### Table of maximum gap near the Fermi level and maximum shift of a host atom for tellurium vacancies in crystals that contain tellurium

rVV10 calculations in the unnamed plane-wave code gave the maximum gap near the Fermi level and maximum shift of a host atom listed here for 7 tellurium vacancies in crystals that contain tellurium.

```
crystal,crystal structure,defect,max. gap near the Fermi level (eV),max. shift of a host atom (Å)
GeBi2Te4,R3m,"Te vacancy (next to 3 Bi), cell of 27 atoms",0.316,0.184
WMo3Te8,Imm2,"Te vacancy (site 4 of 4), cell of 23 atoms",0.226,0.150
W4Te7Se,P3m1,"Te vacancy (site 6 of 7), cell of 35 atoms",0.373,0.290
W4Te5S3,P3m1,"Te vacancy (site 3 of 5), cell of 47 atoms",0.205,0.255
GeBi2Sb2Te7,P3m1,"Te vacancy (site 7 of 7), cell of 47 atoms",0.316,0.732
MoTe2,R3m,"Te vacancy (site 1 of 2), cell of 35 atoms",0.449,0.168
WMo3Te7Se,P3m1,"Te vacancy (site 7 of 7), cell of 35 atoms",0.343,0.294
```

- The largest maximum gap near the Fermi level belongs to the Te vacancy in MoTe2 at 0.449 eV, the smallest maximum gap near the Fermi level to the Te vacancy in W4Te5S3 at 0.205 eV.
- Across these crystals, maximum shift of a host atom and maximum gap near the Fermi level do not follow each other in any clear way.
- The maximum gap near the Fermi level averages 0.287 eV among the 4 crystals that contain tungsten and 0.360 eV among the rest.